**Volume per atom, formation energy and Young's modulus for crystals that contain aluminium**

The table lists the volume per atom, formation energy and Young's modulus of 9 crystals that contain aluminium, calculated with PET-OMAD-S in UPET 0.3.1.

```json
[
  {"crystal": "ScAl2InN4", "structure": "P4mm", "volume per atom (Å³)": 10.27, "formation energy (eV/atom)": -1.04, "Young's modulus (GPa)": 159.39},
  {"crystal": "Al3Ir", "structure": "Cu3Au type", "volume per atom (Å³)": 14.29, "formation energy (eV/atom)": -0.46, "Young's modulus (GPa)": 124.40},
  {"crystal": "Al2Ga2SbN3", "structure": "Cm", "volume per atom (Å³)": 16.23, "formation energy (eV/atom)": -0.43, "Young's modulus (GPa)": 106.08},
  {"crystal": "GaAlAs2", "structure": "P-4m2", "volume per atom (Å³)": 22.84, "formation energy (eV/atom)": -0.37, "Young's modulus (GPa)": 92.46},
  {"crystal": "Al4SbAs2P", "structure": "P-42m", "volume per atom (Å³)": 23.68, "formation energy (eV/atom)": -0.35, "Young's modulus (GPa)": 89.28},
  {"crystal": "Al10Sb5As2P3", "structure": "Pm", "volume per atom (Å³)": 24.95, "formation energy (eV/atom)": -0.28, "Young's modulus (GPa)": 82.21},
  {"crystal": "AlIn4Sb4As", "structure": "R-3m", "volume per atom (Å³)": 25.55, "formation energy (eV/atom)": 0.00, "Young's modulus (GPa)": 50.67},
  {"crystal": "AlIn3Sb3N", "structure": "Pmm2", "volume per atom (Å³)": 27.34, "formation energy (eV/atom)": 0.12, "Young's modulus (GPa)": 55.07},
  {"crystal": "AlAgTe2", "structure": "I-42d", "volume per atom (Å³)": 30.01, "formation energy (eV/atom)": -0.28, "Young's modulus (GPa)": 43.99}
]
```

ScAl2InN4 has the highest Young's modulus, at 159.39 GPa. AlAgTe2 has the lowest, at 43.99 GPa. There is a general tendency for the Young's modulus to be lower in crystals where the volume per atom is larger. Compare AlIn3Sb3N and AlIn4Sb4As: the volume per atom of AlIn3Sb3N is larger (27.34 Å³ against 25.55 Å³), while its Young's modulus of 55.07 GPa is higher than the 50.67 GPa of AlIn4Sb4As. A calculated structure is not proof that a crystal can be made. Several of the crystals here are known only from calculations.